Table of transverse speed of sound and minimum optical phonon frequency: crystals of space group Pmn2_1

For 8 crystals of space group Pmn2_1 we have calculated the transverse speed of sound and minimum optical phonon frequency with PET-OMat-S, and the runs were done in UPET. The results are tabulated below.

| crystal | transverse speed of sound (km/s) | min. optical phonon at Γ (cm⁻¹) |
|---|---|---|
| V3O2F4 | 3.4 | 95.2 |
| CaPbH4 | 1.9 | 26.1 |
| Al2NiPt | 2.3 | 76.0 |
| HfGeO4 | 3.8 | 89.5 |
| NiPtSiGe | 2.3 | 67.6 |
| AlTlAsP | 2.2 | 16.6 |
| TiNiGePb | 1.8 | 53.5 |
| InNiPdSb | 1.8 | 52.6 |

There is a general tendency in the table for a higher minimum optical phonon frequency to go with a higher transverse speed of sound, although it does not hold for every pair. Compare TiNiGePb and AlTlAsP. Although TiNiGePb has the higher minimum optical phonon frequency (53.5 cm⁻¹, with 16.6 cm⁻¹ for AlTlAsP), its transverse speed of sound is lower, at 1.8 km/s against 2.2 km/s. The highest minimum optical phonon frequency in the table belongs to V3O2F4 (95.2 cm⁻¹), and the lowest to AlTlAsP (16.6 cm⁻¹).